Using UPET with PET-OMat-S, we computed the change in volume per atom and distance to the site's neighbours of 12 point defects in crystals that contain carbon. The table gives the values.

```json
[
  {"crystal": "Ta5NbC6", "crystal structure": "P2/m", "defect": "8.33% P", "change in volume (%)": 3.930, "mean distance to neighbours (Å)": 2.4429},
  {"crystal": "Hf2CN", "crystal structure": "R-3m", "defect": "7.14% Sn", "change in volume (%)": 0.585, "mean distance to neighbours (Å)": 2.3136},
  {"crystal": "Nb2SnC", "crystal structure": "P6_3/mmc", "defect": "25% Sb", "change in volume (%)": 0.210, "mean distance to neighbours (Å)": 3.0959},
  {"crystal": "Si3C", "crystal structure": "R3m", "defect": "11.1% B", "change in volume (%)": 0.583, "mean distance to neighbours (Å)": 2.0602},
  {"crystal": "Si4SnC5", "crystal structure": "I-4", "defect": "B-doped, cell of 40 atoms", "change in volume (%)": 1.323, "mean distance to neighbours (Å)": 1.9715},
  {"crystal": "Zr4VC5", "crystal structure": "R-3m", "defect": "6.67% B", "change in volume (%)": 0.691, "mean distance to neighbours (Å)": 2.3855},
  {"crystal": "Ga2CS", "crystal structure": "R3m", "defect": "Zn-doped, cell of 28 atoms", "change in volume (%)": 0.293, "mean distance to neighbours (Å)": 2.1169},
  {"crystal": "HfTaNbC3", "crystal structure": "P-3m1", "defect": "Zr-doped, cell of 36 atoms", "change in volume (%)": 0.216, "mean distance to neighbours (Å)": 2.3129},
  {"crystal": "NiCO3", "crystal structure": "R-3c", "defect": "Zn-doped, cell of 40 atoms", "change in volume (%)": 0.604, "mean distance to neighbours (Å)": 2.1306},
  {"crystal": "Ti2AlC", "crystal structure": "P6_3/mmc", "defect": "Hf-doped, cell of 32 atoms", "change in volume (%)": 1.304, "mean distance to neighbours (Å)": 2.2065},
  {"crystal": "HfTiCN", "crystal structure": "Pm", "defect": "25% Cl", "change in volume (%)": 5.808, "mean distance to neighbours (Å)": 2.4355},
  {"crystal": "Zr2Al4C5", "crystal structure": "R-3m", "defect": "Sc-doped, cell of 33 atoms", "change in volume (%)": -0.214, "mean distance to neighbours (Å)": 2.3878}
]
```

No clear trend linked the distance to the site's neighbours to the change in volume per atom in this set of crystals. The change in volume per atom ranged from -0.214 % for Sc-doped Zr2Al4C5 to 5.808 % for HfTiCN with 25% Cl.